**Maximum atomic spin moment and mean nearest-neighbour distance of crystals of space group P4/mmm that contain platinum**

This table holds 7 crystals of space group P4/mmm that contain platinum. For each one it gives the maximum atomic spin moment and mean nearest-neighbour distance, as calculated with PBEsol in VASP.

| crystal | max. spin moment of an atom (μB) | mean nearest-neighbour distance (Å) |
|---|---|---|
| Fe2PtIr | 2.724 | 2.61 |
| Co7Pd6Pt | 1.884 | 2.61 |
| MnNi6Pt5 | 3.319 | 2.57 |
| MnFeNiPt | 3.193 | 2.53 |
| MnCo3Pt2 | 2.180 | 2.49 |
| Al2CoPt | 0.726 | 2.52 |
| Fe5Co2PdPt2 | 2.876 | 2.53 |

Knowing the maximum atomic spin moment of a crystal here does not tell us much about its mean nearest-neighbour distance.